Computed band gaps for crystals that contain rubidium

This entry records the band gaps of 7 crystals that contain rubidium. The values came from LDA calculations run in PySCF. Before these runs, the structures had been relaxed using r2SCAN. Unlike the other columns, the mean atomic mass followed directly from the formula. With LDA, calculated band gaps usually came out smaller than measured values.

| crystal | structure | band gap (eV) | mean atomic mass (u) |
|---|---|---|---|
| Rb2S | antifluorite | 1.701 | 68 |
| Rb2Te | antifluorite | 1.639 | 100 |
| Rb2Se | antifluorite | 1.512 | 83 |
| CsRbSnI5Br | Imm2 | 0.000 | 117 |
| RbBr | rock salt | 3.831 | 83 |
| RbPbBr3 | cubic perovskite | 1.386 | 106 |
| Rb3TeF | Pm-3m | 1.835 | 81 |

A higher mean atomic mass tended to go with a smaller band gap in this table. RbBr and Rb2S were one exception. Although RbBr had the higher mean atomic mass (83 u, against 68 u for Rb2S), its band gap of 3.831 eV was larger than the 1.701 eV of Rb2S. Of the crystals in the table, RbBr had the largest band gap (3.831 eV) and CsRbSnI5Br the smallest band gap (0.000 eV). Series: Rb2S 1.701 eV, Rb2Se 1.512 eV, Rb2Te 1.639 eV. Down the group, the band gap neither rose nor fell all the way.